**Table: bulk modulus, elastic constant C44, density and volume per atom for crystals of three elements**

Below are 7 crystals of three elements with their bulk modulus, elastic constant C44, density and volume per atom. The values were calculated with HSEsol, using the unnamed code.

```
crystal                bulk modulus (GPa)  C44 (GPa)  density (g/cm³)  volume per atom (Å³)
SrNiCl6 (R-3m)                       14.0         18            3.080                24.196
SrNiF6 (R-3m)                        63.5         31            4.570                11.823
InAuSn (half-Heusler)                79.3         20           10.096                23.602
HfZn3Ga3 (R-3m)                      89.7         40            7.878                17.579
Y3CdN (Pm-3m)                        91.9         73            5.970                21.871
CuPd2Sn (P4/mmm)                    167.3         70           10.982                14.936
Ta6AlNi (Pm-3)                      209.4         61           14.791                16.438
```

In most cases, the crystal with the higher elastic constant C44 also has the higher bulk modulus. An exception is Y3CdN: its elastic constant C44 is higher than that of Ta6AlNi (73 GPa against 61 GPa), yet its bulk modulus is lower (91.9 GPa against 209.4 GPa). The elastic constant C44 ranges from 18 GPa for SrNiCl6 to 73 GPa for Y3CdN.